Survey of maximum atomic spin moment and maximum gap near the Fermi level in point defects in crystals that contain gallium

The table below lists the maximum atomic spin moment and maximum gap near the Fermi level of 9 point defects in crystals that contain gallium, all calculated with LDA in VASP. The crystal structures were relaxed beforehand with PBE.

| crystal | crystal structure | defect | max. spin moment of an atom (μB) | max. gap near the Fermi level (eV) |
|---|---|---|---|---|
| Sr2VGaO6 | Fm-3m | Ga-on-V antisite, cell of 40 atoms | 0.0 | 1.4 |
| Ga2In2SeS3 | Pm | Pb-doped, cell of 32 atoms | 0.2 | 0.9 |
| AlGaO3 | R-3 | Pb-doped, cell of 40 atoms | 0.2 | 1.7 |
| Al5GaN6 | Cm | H interstitial, cell of 37 atoms | 0.2 | 2.7 |
| GaBiO3 | R3c | 16.7% N | 0.3 | 2.1 |
| ScAlGa2O6 | R3 | Ga vacancy (site 2 of 2), cell of 39 atoms | 0.4 | 3.7 |
| GaBO3 | R-3c | 16.7% N | 0.5 | 2.4 |
| ScGa3O6 | Cm | Ga vacancy (site 1 of 3), cell of 29 atoms | 0.5 | 2.3 |
| Ga2HgSe4 | I-4 | 25% Ti | 0.6 | 0.8 |

At the top of the range, the maximum gap near the Fermi level of the Ga vacancy in ScAlGa2O6 is largest, at 3.7 eV. At the bottom sits Ga2HgSe4 with 25% Ti, with 0.8 eV. Sorting by maximum gap near the Fermi level leaves the maximum atomic spin moment without a clear pattern. Averaged over the 3 crystals that contain aluminium, the maximum gap near the Fermi level is 2.7 eV. For the others it is 1.6 eV.